**Results: change in volume per atom and substitution energy for point defects in crystals that contain silicon**

The table below lists the change in volume per atom and substitution energy of 18 point defects in crystals that contain silicon, which I calculated with PBEsol in the unnamed plane-wave code.

```
crystal      crystal structure                      defect  change in volume (%)  substitution energy (eV)
SiO2                  P4_2/mnm  Se-doped, cell of 24 atoms                  5.84                       8.5
K6Si2O7                 P2_1/c   N-doped, cell of 30 atoms                  0.96                       5.3
WSi2                    I4/mmm  Nb-doped, cell of 48 atoms                  1.30                       2.9
Nb2Si3C5                  P3m1  Ge-doped, cell of 40 atoms                  2.47                       2.4
NiSi2                 fluorite  Be-doped, cell of 24 atoms                  0.47                       2.1
Ni8Si3Ge                    Pm  Zn-doped, cell of 24 atoms                  1.60                       1.3
TiSiC2                    P3m1   P-doped, cell of 48 atoms                  2.07                       1.0
SiGe2Pb                  P-4m2   B-doped, cell of 32 atoms                 -2.65                       1.0
Pd2Si                    P-62m  As-doped, cell of 27 atoms                  0.93                       0.8
VW3Si6Ge2                 C2/m  Ga-doped, cell of 36 atoms                  0.54                       0.7
Si7Ge                       R3  In-doped, cell of 32 atoms                  1.07                       0.6
Hf2Ni2Si3                 Cmcm  Ge-doped, cell of 28 atoms                  0.59                       0.5
WSiGe                     C2/m  As-doped, cell of 36 atoms                  0.18                       0.4
HfSi2                     Cmcm  Ga-doped, cell of 30 atoms                  0.37                       0.0
HfTiSi4                   F222  Zr-doped, cell of 36 atoms                  0.30                      -0.1
Pd2SiGe                 Pmc2_1  Ga-doped, cell of 32 atoms                  0.28                      -0.3
NiPdSi2                 Pmn2_1  Co-doped, cell of 32 atoms                 -1.50                      -0.3
Si4Ge3Sn4C5                 Pm   N-doped, cell of 32 atoms                  0.36                      -0.9
```

Of all entries, Se-doped SiO2 comes out with the largest change in volume per atom (5.84 %). The smallest change in volume per atom is that of B-doped SiGe2Pb, at -2.65 %. Sorting by substitution energy roughly sorts by change in volume per atom too, since higher substitution energies tend to come with larger changes in volume per atom. I note B-doped SiGe2Pb against Ga-doped HfSi2 as an exception: the substitution energy is 1.0 eV vs. 0.0 eV, so the substitution energy of B-doped SiGe2Pb is higher, while its change in volume per atom, -2.65 %, is smaller than the 0.37 % I get for Ga-doped HfSi2.